### Crystals that contain niobium: maximum atomic spin moment and mean nearest-neighbour distance

PBE+D3(BJ) calculations in VASP 6.6.1 gave the maximum atomic spin moment and mean nearest-neighbour distance listed here for 9 crystals that contain niobium.

```
crystal     structure  max. spin moment of an atom (μB)  mean nearest-neighbour distance (Å)
TiNbI8             C2                               0.7                               2.6875
NbVSn2Se8        P2/m                               1.5                               2.6286
Nb3VSe4S4        P3m1                               0.8                               2.4906
NbVW2Se4S4      P-6m2                               0.7                               2.4728
NbFeAs2Cl2      P-6m2                               0.3                               2.4623
HfNbVS6          P3m1                               1.1                               2.4536
Nb3MoS8         P-6m2                               0.0                               2.4485
NbV3Se4S4       P-6m2                               0.8                               2.4299
NbVMo2S8        P-6m2                               0.8                               2.4015
```

Sorting by maximum atomic spin moment gives no clear order in mean nearest-neighbour distance. The maximum atomic spin moment is largest for NbVSn2Se8, at 1.5 μB, and smallest for Nb3MoS8, at 0.0 μB. These calculations do not show whether all of these crystals can be made. Some exist only on paper.